Density of states near the Fermi level and work function for sheets that contain tellurium

Here is what I got for 7 sheets that contain tellurium. The table lists their density of states near the Fermi level and work function, all calculated with r2SCAN in VASP. All geometries had been relaxed with PBE+D3(BJ) before I ran these calculations.

```
crystal              form  DOS within 0.2 eV of the Fermi level (states/eV per atom)  work function (eV)
NiTe         single layer                                                      0.765               4.768
ZrHf2Te3Se3  single layer                                                      0.110               4.896
ZrTeSe       single layer                                                      0.192               4.930
TaWTe4       single layer                                                      0.573               4.964
Hf2TiTe3Se3      2 layers                                                      0.196               4.964
HfVTe4           2 layers                                                      0.349               5.147
ZrHfVTe6         2 layers                                                      0.358               5.156
```

Of all the entries, NiTe comes out with the highest density of states near the Fermi level (0.765 states/eV per atom), while the lowest density of states near the Fermi level belongs to ZrHf2Te3Se3 (0.110 states/eV per atom). In this set, the density of states near the Fermi level and the work function don't seem to be connected in any obvious way. The 3 crystals that contain selenium have a mean density of states near the Fermi level of 0.166 states/eV per atom, the others one of 0.511 states/eV per atom.